### Calculated Fermi velocity and density of states near the Fermi level for elemental crystals

Calculations with optB86b-vdW in VASP give the Fermi velocity and density of states near the Fermi level shown here. The set holds 8 elemental crystals. The structures were relaxed beforehand with PBEsol, a different method.

| crystal | structure | mean Fermi velocity (×10⁵ m/s) | DOS within 0.2 eV of the Fermi level (states/eV per atom) |
|---|---|---|---|
| Al | I4/mmm | 14.545 | 0.4 |
| Sn | I4_1/amd | 12.888 | 0.5 |
| W | bcc | 8.258 | 0.5 |
| Ir | fcc | 7.859 | 0.9 |
| Ru | fcc | 6.963 | 1.1 |
| Nb | bcc | 5.654 | 1.5 |
| Hf | fcc | 4.750 | 1.4 |
| Pd | fcc | 2.918 | 2.1 |

Of all the crystals here, Pd has the highest density of states near the Fermi level. Its value is 2.1 states/eV per atom. The lowest density of states near the Fermi level is that of Al, 0.4 states/eV per atom. Fermi velocity and density of states near the Fermi level tend to move in opposite directions. Where the Fermi velocity is higher, the density of states near the Fermi level is mostly lower. One exception is Nb compared with Hf. The Fermi velocity of Nb is higher (5.654 ×10⁵ m/s against 4.750 ×10⁵ m/s). Its density of states near the Fermi level, 1.5 states/eV per atom, is still higher than the 1.4 states/eV per atom of Hf.